# Work function and surface energy of films that contain thorium

Listed below are work function and surface energy for 10 films that contain thorium. None of the values is measured, since all come from r2SCAN calculations in VASP.

```
crystal         crystal structure    film  work function (eV)  surface energy (J/m²)
ThInNi(10-10)               P-62m  18.8 Å                 3.1                    1.5
ThS(110)                rock salt   8.0 Å                 3.1                    1.4
Th3LaZn2(110)                Fmm2   4.8 Å                 3.1                    1.0
ThPb(11-20)                  R-3m   8.7 Å                 3.2                    0.9
ThRh2(10-10)             P6_3/mmc  12.1 Å                 3.3                    1.6
ThGaSi(100)                 I-4m2   4.2 Å                 3.6                    1.3
ThRh2Si2(100)              I4/mmm   8.1 Å                 4.1                    1.8
ThHg2(11-20)             P6_3/mmc   7.2 Å                 4.1                    1.1
ThRu2Ge2(100)              I4/mmm   8.5 Å                 4.2                    2.0
ThPd2H2(11-20)             P6/mmm   4.6 Å                 4.4                    1.0
```

Knowing the work function of a crystal in this table says little about its surface energy.